Comparing crystals of space group Pm-3m by density and volume per atom

Using PET-OMat-S in UPET, we calculated the density and volume per atom of 12 crystals of space group Pm-3m, and the results are collected in the table below. The mean atomic mass is given by the formula of each crystal, not by the calculations.

| crystal | density (g/cm³) | mean atomic mass (u) | volume per atom (Å³) |
|---|---|---|---|
| Lu3InC | 9.91 | 130.35 | 21.846 |
| Ba3SbN | 5.29 | 109.55 | 34.419 |
| GaAl3N4 | 4.90 | 25.84 | 8.758 |
| ZrIn3CN3 | 7.69 | 61.21 | 13.214 |
| Si | 2.89 | 28.09 | 16.135 |
| Si3Bi5 | 8.31 | 141.14 | 28.219 |
| Sr3SbAs | 3.81 | 91.91 | 40.047 |
| Mg3CdS4 | 3.47 | 39.20 | 18.748 |
| Na4H3F | 1.73 | 14.25 | 13.714 |
| Li3SbTe4 | 5.07 | 81.62 | 26.724 |
| Sr3AsBr3 | 3.85 | 82.50 | 35.624 |
| SrCd3F8 | 5.50 | 48.07 | 14.509 |

The density spans the range from 1.73 g/cm³ for Na4H3F to 9.91 g/cm³ for Lu3InC. On the whole, crystals with a higher mean atomic mass also have a higher density, though the rule is not strict. One pair that breaks the pattern is Sr3SbAs and SrCd3F8. Although Sr3SbAs has a higher mean atomic mass (91.91 u, compared with 48.07 u for SrCd3F8), its density is lower (3.81 g/cm³, compared with 5.50 g/cm³). One might expect the crystal with heavier atoms to be denser, but Sr3SbAs is less dense than SrCd3F8. Its atoms occupy 40.047 Å³ each, against 14.509 Å³, and since density is mass per volume, that difference decides the matter.